Calculated volume per atom and lattice parameter b for crystals of space group Pm that contain bismuth

This table holds volume per atom and lattice parameter b for 7 crystals of space group Pm that contain bismuth. The values come from PBE calculations run in SIESTA 5.4.2. With PBE, volumes tend to come out slightly too large, which makes the densities slightly too low.

```json
[
  {"crystal": "Mg4AgBi2Sb3", "volume per atom (Å³)": 29.7, "b (Å)": 4.9283},
  {"crystal": "Mg4CuBi2Sb3", "volume per atom (Å³)": 30.4, "b (Å)": 4.7101},
  {"crystal": "BiSbTe2Se", "volume per atom (Å³)": 32.9, "b (Å)": 4.3295},
  {"crystal": "AlGa2BiP4", "volume per atom (Å³)": 23.7, "b (Å)": 3.9513},
  {"crystal": "Ni4CuAgBi2", "volume per atom (Å³)": 16.5, "b (Å)": 3.9340},
  {"crystal": "TaV2BiO10", "volume per atom (Å³)": 14.3, "b (Å)": 3.7928},
  {"crystal": "YBiH2O4", "volume per atom (Å³)": 12.2, "b (Å)": 3.7215}
]
```

There is a tendency for the volume per atom to be larger in crystals whose lattice parameter b is larger. The tendency does not hold for Mg4AgBi2Sb3 and BiSbTe2Se. The lattice parameter b of Mg4AgBi2Sb3 is larger, at 4.9283 Å against 4.3295 Å, but its volume per atom is smaller: 29.7 Å³ against 32.9 Å³.

Of all entries, Mg4AgBi2Sb3 has the largest lattice parameter b (4.9283 Å) and YBiH2O4 the smallest lattice parameter b (3.7215 Å). Averaged over the 3 crystals that contain antimony, the lattice parameter b is 4.6560 Å, against 3.8499 Å for the rest.